The table lists the volume per atom, Fermi velocity, density of states near the Fermi level and formation energy of 9 crystals that contain carbon, all calculated with PBE in Quantum ESPRESSO. The densities here were expected to be slightly too low, as PBE usually gives volumes slightly larger than measured.

```
crystal  structure  volume per atom (Å³)  mean Fermi velocity (×10⁵ m/s)  DOS within 0.2 eV of the Fermi level (states/eV per atom)  formation energy (eV/atom)
ZrHfCN         R3m                  12.4                             8.4                                                        0.2                     -1.4110
TaWC2       P4/mmm                  10.8                             8.2                                                        0.4                     -0.2093
TaSiC2        R-3m                   9.9                             6.6                                                        0.3                      0.1135
TiWCN          R3m                  10.2                             6.2                                                        0.3                     -0.6880
VWCN           R3m                   9.9                             4.5                                                        0.4                     -0.3407
V2PC        P4/mmm                  11.5                             4.0                                                        0.8                     -0.1507
TaSiC2         R3m                  12.4                             3.7                                                        0.4                      0.0605
TaVSiC         R3m                  12.9                             3.5                                                        0.9                     -0.4113
V2C      CdI2 type                  10.9                             2.1                                                        0.5                     -0.5221
```

The calculated density of states near the Fermi level was highest for TaVSiC (0.9 states/eV per atom) and lowest for ZrHfCN (0.2 states/eV per atom). Where the Fermi velocity was higher, the density of states near the Fermi level was usually lower. The tendency did not hold for TaWC2 and TiWCN. TaWC2 had a Fermi velocity of 8.2 ×10⁵ m/s and a density of states near the Fermi level of 0.4 states/eV per atom, while TiWCN had 6.2 ×10⁵ m/s and 0.3 states/eV per atom, so the higher Fermi velocity came with the higher density of states near the Fermi level. Of the crystals in the table, 4 contain vanadium. Their density of states near the Fermi level averaged 0.7 states/eV per atom, whereas the others averaged 0.3 states/eV per atom.